## Table: Young's modulus and elastic constant C11 of crystals that contain tellurium

For 7 crystals that contain tellurium, the Young's modulus and elastic constant C11 were calculated with AM05 using VASP, and the results are collected in the table below.

| crystal | structure | Young's modulus (GPa) | C11 (GPa) |
|---|---|---|---|
| CdHg3Te4 | P-43m | 38.72 | 50 |
| CdTe | zinc blende | 38.54 | 50 |
| SrMgTe2 | P4/mmm | 57.40 | 68 |
| Zn3CdTe4 | P-43m | 53.70 | 63 |
| SnTe | rock salt | 73.54 | 132 |
| AlAgTe2 | P3m1 | 47.37 | 76 |
| Be4Te3O | P-43m | 116.54 | 117 |

As the Young's modulus becomes higher, the elastic constant C11 mostly becomes higher too, with some exceptions. SrMgTe2 and AlAgTe2 go against this tendency. The Young's modulus is higher for SrMgTe2 (57.40 GPa) than for AlAgTe2 (47.37 GPa), whereas the elastic constant C11 of SrMgTe2, 68 GPa, is lower than that of AlAgTe2, 76 GPa. The 3 crystals that contain cadmium have a mean elastic constant C11 of 54 GPa, compared with 98 GPa for the others.